## Crystals that contain zinc and their calculated minimum direct gaps

This table gives the minimum direct gaps of 12 crystals that contain zinc as calculated with LDA (VWN) in FLEUR. The structures used here had been relaxed beforehand with a different method, PBE. The column of mean atomic mass comes from the formula, not from the calculations.

| crystal | structure | mean atomic mass (u) | minimum direct gap (eV) |
|---|---|---|---|
| Li6ZnO4 | P4_2/nmc | 15.55 | 3.555 |
| ZnBe3O4 | Amm2 | 19.55 | 3.482 |
| Mg5ZnO6 | P2/m | 23.57 | 3.529 |
| ZnBeO2 | I-42d | 26.60 | 2.603 |
| ZnO | wurtzite | 40.69 | 0.671 |
| Zn2GeSnO6 | R3 | 41.81 | 1.156 |
| MgZn5S6 | P3m1 | 45.30 | 1.868 |
| ZnS | wurtzite | 48.72 | 1.816 |
| ZnAlTlO4 | R3m | 51.53 | 0.859 |
| ZnSe | wurtzite | 72.18 | 0.921 |
| ZnCd3Se2S2 | P3m1 | 78.08 | 0.470 |
| ZnTe | wurtzite | 96.49 | 0.858 |

The minimum direct gap spans from 0.470 eV for ZnCd3Se2S2 to 3.555 eV for Li6ZnO4. Crystals with a higher mean atomic mass tend to have a smaller minimum direct gap. ZnS and ZnO go against this tendency: ZnS has the higher mean atomic mass (48.72 u against 40.69 u), yet its minimum direct gap is larger, 1.816 eV against 0.671 eV. The 7 crystals that contain oxygen have a mean minimum direct gap of 2.265 eV, the others one of 1.187 eV.